### Maximum atomic spin moment and density of states near the Fermi level for point defects in crystals that contain manganese

The table lists the maximum atomic spin moment and density of states near the Fermi level of 13 point defects in crystals that contain manganese, calculated with PBE in VASP.

\begin{tabular}{lrrrr}
\hline
crystal & crystal structure & defect & max. spin moment of an atom (μB) & DOS within 0.4 eV of the Fermi level (states/eV per atom) \\
\hline
MnFePd6 & Fm-3m & Pd-on-Mn antisite, cell of 32 atoms & 3.9 & 1.0 \\
LaMnSi & P4/nmm & Mn vacancy, cell of 23 atoms & 2.3 & 0.9 \\
Mn2P & P-62m & S-doped, cell of 27 atoms & 2.8 & 0.9 \\
BaMn2As2 & I4/mmm & Pb-doped, cell of 25 atoms & 2.3 & 0.8 \\
Mn2HgSn & Pmmm & Zn-doped, cell of 32 atoms & 3.5 & 0.7 \\
MnNiGe & P6\_3/mmc & 16.7\% Au & 3.0 & 0.7 \\
MnPdAs & P-62m & Mn-on-As antisite (next to 6 Mn and 3 Pd), cell of 27 atoms & 3.8 & 0.6 \\
MnCoSb & half-Heusler & Cu-doped, cell of 24 atoms & 3.4 & 0.6 \\
MnAu2 & I4/mmm & Ga-doped, cell of 27 atoms & 3.9 & 0.3 \\
MnCrO4 & Cmmm & Mn-on-Cr antisite, cell of 24 atoms & 2.5 & 0.3 \\
Ta4MnS8 & P6\_3/mmc & Mn-on-Ta antisite (site 2 of 2), cell of 26 atoms & 3.9 & 0.3 \\
MnCu2SnS4 & I-42m & 25\% Mg & 4.0 & 0.2 \\
HfMnBe24 & C2/m & Hf-on-Be antisite (site 6 of 10), cell of 26 atoms & 1.8 & 0.2 \\
\hline
\end{tabular}

There is no clear relation between the density of states near the Fermi level and the maximum atomic spin moment of these crystals. Range of the maximum atomic spin moment: from 1.8 μB for the Hf-on-Be antisite in HfMnBe24 to 4.0 μB for MnCu2SnS4 with 25% Mg.